## Nitrogen-doped crystals: calculated maximum gap near the Fermi level and substitution energy

Listed below are 10 nitrogen-doped crystals together with their maximum gap near the Fermi level and substitution energy, as calculated with r2SCAN in VASP.

```
crystal,crystal structure,defect,max. gap near the Fermi level (eV),substitution energy (eV)
ZrO2,Pca2_1,"N-doped, cell of 24 atoms",2.2,5.253
MgZnGe2O6,R3,"N-doped, cell of 40 atoms",1.9,4.882
MgCdSeS,Pmm2,"N-doped, cell of 32 atoms",2.0,3.952
Zn3Hg2S5,R3m,"N-doped, cell of 30 atoms",0.8,3.380
In4SeS3,Pm,"N-doped, cell of 32 atoms",1.5,3.178
In5AgSe4S4,P-42m,"N-doped, cell of 28 atoms",0.4,3.049
ZnGa2S4,I-4,"N-doped, cell of 35 atoms",1.7,2.600
Cu2GeTeS2,Imm2,"N-doped, cell of 30 atoms",0.4,2.132
ZnSnP2,I-42d,"N-doped, cell of 32 atoms",0.7,1.206
AlGa7As8,Pm,"N-doped, cell of 32 atoms",0.5,1.060
```

The substitution energy and the maximum gap near the Fermi level broadly go together: where the substitution energy is higher, the maximum gap near the Fermi level is usually larger as well. The tendency breaks down for N-doped In5AgSe4S4 and N-doped ZnSnP2: N-doped In5AgSe4S4 has the higher substitution energy of the two (3.049 eV against 1.206 eV), yet its maximum gap near the Fermi level (0.4 eV) is smaller than that of N-doped ZnSnP2 (0.7 eV).